Minimum direct gap, electron affinity and surface energy across a set of films with (10-10) faces

Below, 7 films with (10-10) faces are compared by their minimum direct gap, electron affinity and surface energy, each calculated with WC as implemented in SIESTA.

| crystal | crystal structure | film | minimum direct gap (eV) | electron affinity (eV) | surface energy (J/m²) |
|---|---|---|---|---|---|
| Na2LiF3(10-10) | P-3m1 | 8.2 Å | 5.4 | 1.09 | 0.813 |
| ZnS(10-10) | wurtzite | 6.6 Å | 2.6 | 3.36 | 0.538 |
| ZnSnF6(10-10) | R-3 | 7.6 Å | 1.7 | 6.24 | 0.766 |
| CdSe(10-10) | wurtzite | 11.2 Å | 1.3 | 4.45 | 0.342 |
| CdS(10-10) | P6_3mc | 10.9 Å | 1.3 | 4.63 | 0.510 |
| HgS(10-10) | wurtzite | 10.8 Å | 0.8 | 4.71 | 0.280 |
| CdSn2Te3(10-10) | P-3m1 | 11.6 Å | 0.6 | 4.35 | 0.457 |

Looking down the table, the crystals with a larger minimum direct gap mostly show a higher surface energy as well. Still, there are departures from the trend, such as ZnS(10-10) and ZnSnF6(10-10). Here ZnS(10-10) has the larger minimum direct gap, at 2.6 eV against 1.7 eV, while its surface energy is lower, at 0.538 J/m² against 0.766 J/m². The highest surface energy in the table belongs to Na2LiF3(10-10) (0.813 J/m²), and the lowest to HgS(10-10) (0.280 J/m²).